For 8 crystals of space group Pbcn, lattice parameter b, mean nearest-neighbour distance and minimum direct gap were calculated with LDA in CP2K, and the table gives the results.

| crystal | b (Å) | mean nearest-neighbour distance (Å) | minimum direct gap (eV) |
|---|---|---|---|
| SnO2 | 5.691 | 2.0111 | 1.44 |
| Sc2O3 | 5.259 | 2.0419 | 3.60 |
| TiO2 | 5.441 | 1.8568 | 2.65 |
| Ga2O3 | 4.994 | 1.9343 | 2.65 |
| In2O3 | 5.502 | 2.1341 | 0.91 |
| Y2O3 | 5.677 | 2.2025 | 4.23 |
| La2O3 | 6.128 | 2.3652 | 3.80 |
| Al2O3 | 4.765 | 1.8458 | 5.84 |

Mean nearest-neighbour distance and lattice parameter b tend to rise together in this table. The tendency fails for In2O3 and SnO2: mean nearest-neighbour distance 2.1341 Å against 2.0111 Å, lattice parameter b 5.502 Å against 5.691 Å. The crystal with the larger mean nearest-neighbour distance, In2O3, has the smaller lattice parameter b.